Table of formation energy, Fermi velocity and mean nearest-neighbour distance for crystals of three elements

The table lists the formation energy, Fermi velocity and mean nearest-neighbour distance of 8 crystals of three elements, calculated with PBEsol in SIESTA 5.4.2.

| crystal | formation energy (eV/atom) | mean Fermi velocity (×10⁵ m/s) | mean nearest-neighbour distance (Å) |
|---|---|---|---|
| LiCu2Ge (Heusler) | -0.1897 | 10.933 | 2.5182 |
| ZrTaC2 (P4/mmm) | -0.8476 | 7.475 | 2.2642 |
| ZrVN2 (R-3m) | -1.7570 | 4.567 | 2.1390 |
| HfMoSi2 (Pmm2) | -0.4079 | 5.588 | 2.6365 |
| AlGaNi2 (Heusler) | -0.5382 | 7.108 | 2.4898 |
| NaFeO2 (R-3m) | -1.5057 | 1.052 | 2.1349 |
| Zn2PbBi (Pm) | 0.1612 | 10.171 | 2.7920 |
| CaMg2Pb (P4/mmm) | -0.1498 | 6.629 | 3.1842 |

- There is a tendency for the mean nearest-neighbour distance to be larger when the formation energy is higher.
- LiCu2Ge and HfMoSi2 run counter to this tendency. The formation energy of LiCu2Ge (-0.1897 eV/atom) exceeds that of HfMoSi2 (-0.4079 eV/atom), whereas the mean nearest-neighbour distance of LiCu2Ge (2.5182 Å) is smaller than that of HfMoSi2 (2.6365 Å).
- The mean nearest-neighbour distance is largest for CaMg2Pb, at 3.1842 Å, and smallest for NaFeO2, at 2.1349 Å.